I calculated the band gap, effective electron mass and effective hole mass of 10 crystals that contain magnesium with PBEsol in Quantum ESPRESSO, and the results are in the table below. The mean atomic mass is given by the formula alone, so it is not a calculated result.

| crystal | structure | band gap (eV) | electron mass (mₑ) | mean atomic mass (u) | hole mass (mₑ) |
|---|---|---|---|---|---|
| Mg3CdH8 | Cmmm | 2.1 | 0.383 | 16.1 | 0.8 |
| MgZnSe2 | Pca2_1 | 1.9 | 0.145 | 61.9 | 0.4 |
| MgF2 | fluorite | 6.2 | 0.490 | 20.8 | 2.0 |
| MgZn3CdSe5 | Imm2 | 1.1 | 0.102 | 72.8 | 0.3 |
| MgZn2O3 | R3 | 1.5 | 0.224 | 33.8 | 0.7 |
| Mg3Te2S | P-3m1 | 0.4 | 0.242 | 60.0 | 0.3 |
| MgSiS3 | R-3 | 1.5 | 0.486 | 29.7 | 0.7 |
| BaMg2Bi2 | P-3m1 | 0.5 | 0.042 | 120.8 | 0.1 |
| BaMgTi2O6 | R3m | 2.6 | 1.461 | 35.3 | 1.4 |
| MgZn2Be2O5 | Cm | 2.3 | 0.354 | 25.3 | 1.7 |

On the whole, the effective electron mass tends to be larger where the effective hole mass is larger. This does not hold for MgZn2Be2O5 and MgSiS3. Although MgZn2Be2O5 has a larger effective hole mass, 1.7 mₑ against 0.7 mₑ, its effective electron mass of 0.354 mₑ is smaller than the 0.486 mₑ of MgSiS3. The 3 crystals that contain oxygen have a mean effective electron mass of 0.680 mₑ, the others one of 0.270 mₑ.